The electron affinity, minimum direct gap, ionisation energy and mean nearest-neighbour distance of films that contain thallium

The 9 films that contain thallium in the following table are characterised by their electron affinity, minimum direct gap, ionisation energy and mean nearest-neighbour distance, each value being the result of a calculation with r2SCAN in the unnamed code.

| crystal | crystal structure | film | electron affinity (eV) | minimum direct gap (eV) | ionisation energy (eV) | mean nearest-neighbour distance (Å) |
|---|---|---|---|---|---|---|
| Cs4TlCl5(110) | I4 | 22.7 Å | 0.6 | 4.59 | 5.16 | 3.2905 |
| TlPbI3(110) | Cmcm | 13.1 Å | 3.5 | 2.69 | 6.18 | 3.1812 |
| TlBiTe2(10-10) | R-3m | 7.9 Å | 4.4 | 0.27 | 4.56 | 3.0142 |
| TlBi(110) | zinc blende | 4.8 Å | 3.9 | 0.87 | 4.38 | 2.9578 |
| TlAgTe(010) | Pnma | 4.8 Å | 3.2 | 0.71 | 3.91 | 2.8918 |
| TlAgSe(010) | Pnma | 9.2 Å | 3.4 | 1.54 | 4.97 | 2.7525 |
| InTlS2(100) | I4/mcm | 15.5 Å | 4.7 | 1.39 | 6.10 | 2.6954 |
| ScTlS2(11-20) | P6_3/mmc | 7.5 Å | 2.9 | 2.09 | 4.97 | 2.6106 |
| VTlO3(010) | Pbcm | 21.9 Å | 4.2 | 3.03 | 7.23 | 1.9022 |

The minimum direct gap and the ionisation energy tend to go together: where the minimum direct gap is larger, the ionisation energy is mostly higher as well. A departure from this tendency is seen for Cs4TlCl5(110) and TlPbI3(110). Of the two, Cs4TlCl5(110) has the larger minimum direct gap, 4.59 eV compared with 2.69 eV, whereas its ionisation energy, 5.16 eV, is lower than the 6.18 eV of TlPbI3(110).